# Volume per atom and density of crystals of two elements

The table lists the calculated volume per atom and density of 12 crystals of two elements, obtained with revPBE in GPAW 26.7.0. Unlike the other quantities, the mean atomic mass is taken from the formula rather than calculated.

```
crystal  structure  mean atomic mass (u)  volume per atom (Å³)  density (g/cm³)
AlCl     rock salt                 31.22                  29.6             1.75
NbW      rock salt                138.37                  19.4            11.83
NaCl     CsCl type                 29.22                  22.9             2.12
ScGe          Cmcm                 58.79                  19.7             4.96
ScF3     ReO3 type                 25.49                  16.9             2.50
SnS      CsCl type                 75.38                  22.9             5.48
PdTe2    CdI2 type                120.54                  25.7             7.79
PdTe     NiAs type                117.01                  20.4             9.50
NiSi2     fluorite                 38.29                  13.8             4.61
YSb      rock salt                105.33                  30.4             5.76
MoP        WC type                 63.46                  14.7             7.16
PbS      rock salt                119.63                  27.7             7.16
```

Of the crystals listed, YSb has the largest volume per atom (30.4 Å³) and NiSi2 the smallest volume per atom (13.8 Å³). No consistent connection between mean atomic mass and volume per atom appears in the table.